## Data on crystals that contain oxygen: density, volume per atom and band gap

Calculations with LDA in the unnamed plane-wave code provided the density, volume per atom and band gap for the 13 crystals that contain oxygen in the following table. Mean atomic masses were obtained from the formulas, not from the calculations.

| crystal | structure | density (g/cm³) | volume per atom (Å³) | mean atomic mass (u) | band gap (eV) |
|---|---|---|---|---|---|
| CO2 | P4_32_12 | 3.35 | 7.3 | 14.67 | 6.6 |
| SiO2 | Pbcn | 4.42 | 7.5 | 20.03 | 6.1 |
| Li2O | antifluorite | 2.19 | 7.5 | 9.96 | 5.0 |
| Al2O3 | R-3c | 4.07 | 8.3 | 20.39 | 6.4 |
| SnO2 | Pnma | 7.88 | 10.6 | 50.24 | 0.7 |
| SiO2 | Fddd | 2.46 | 13.5 | 20.03 | 5.6 |
| Nb2O5 | C2/m | 4.65 | 13.6 | 37.97 | 2.0 |
| SiO2 | P6_322 | 2.15 | 15.5 | 20.03 | 5.4 |
| SrO | NiAs type | 5.40 | 15.9 | 51.81 | 3.0 |
| LaRuPO | P4/nmm | 7.21 | 16.5 | 71.74 | 0.0 |
| SiO2 | Imma | 1.81 | 18.3 | 20.03 | 5.4 |
| PbO | P4/nmm | 9.73 | 19.0 | 111.60 | 1.1 |
| SnO2 | P6_422 | 3.79 | 22.0 | 50.24 | 2.0 |

There is a tendency for the mean atomic mass to be higher where the volume per atom is larger. One case against the tendency: SiO2 (Imma), with a larger volume per atom than SnO2 (Pnma) (18.3 Å³ against 10.6 Å³), has a mean atomic mass of 20.03 u, which is lower than the 50.24 u of SnO2 (Pnma). At 22.0 Å³, the volume per atom of SnO2 (P6_422) is the largest in the table, while CO2 has the smallest, 7.3 Å³. As is usual for LDA, the band gaps here are likely smaller than measured.